**Longitudinal speed of sound, lattice parameter a and Debye temperature of crystals of the Cu3Au type**

The table lists 7 crystals of the Cu3Au type with their longitudinal speed of sound, lattice parameter a and Debye temperature. We calculate all values with r2SCAN in VASP.

```
crystal,longitudinal speed of sound (km/s),a (Å),elastic Debye temperature (K)
MgGa3,3.7,4.15,206.69
Mg3Sn,4.9,4.45,335.23
CeSn3,3.8,4.69,233.26
Ni3Si,6.9,3.47,577.03
NiAg3,4.0,3.96,237.50
Ni3Sn,5.6,3.69,427.00
Ni3Ge,6.0,3.54,478.34
```

Rank the crystals by longitudinal speed of sound. The ranking by Debye temperature is exactly the same.